### The densities of states near the Fermi level of crystals of four elements

The following table gives the calculated densities of states near the Fermi level of 11 crystals of four elements. The calculations were carried out with PBE in SIESTA 5.4.2. The crystal structures had been relaxed beforehand with LDA. The column of mean atomic masses is derived from the formulae and does not depend on the calculations. Some of these crystals exist only on paper, and calculations of this kind do not show which of them can be made.

| crystal | DOS within 0.2 eV of the Fermi level (states/eV per atom) | mean atomic mass (u) |
|---|---|---|
| GaB2SbN2 (P3m1) | 0.15 | 40.2 |
| CaZnBeGe2 (P4/nmm) | 0.17 | 51.9 |
| HfTaNb2N4 (Pmm2) | 0.34 | 75.2 |
| Ta4AlGeC2 (P-6m2) | 0.34 | 105.9 |
| TaSnPb2O6 (P4/mmm) | 0.35 | 81.0 |
| Ti4AlGeC2 (P-6m2) | 0.38 | 39.4 |
| La2AlRuO6 (Fm-3m) | 0.42 | 50.2 |
| ZrTaSiGe (Pmm2) | 0.45 | 93.2 |
| ZrNbSiGe (Pmm2) | 0.48 | 71.2 |
| ZrVSiGe (Pmm2) | 0.54 | 60.7 |
| La2Ti3AuSi4 (P-4m2) | 0.83 | 73.1 |

For these crystals, knowledge of the mean atomic mass gives no clear indication of the density of states near the Fermi level. Among the crystals listed, La2Ti3AuSi4 has the highest density of states near the Fermi level, at 0.83 states/eV per atom, whereas the lowest density of states near the Fermi level, 0.15 states/eV per atom, belongs to GaB2SbN2. In the series ZrVSiGe 0.54 states/eV per atom, ZrNbSiGe 0.48 states/eV per atom, ZrTaSiGe 0.45 states/eV per atom, in which a single element is replaced by the next one down its group, the density of states near the Fermi level falls at each step.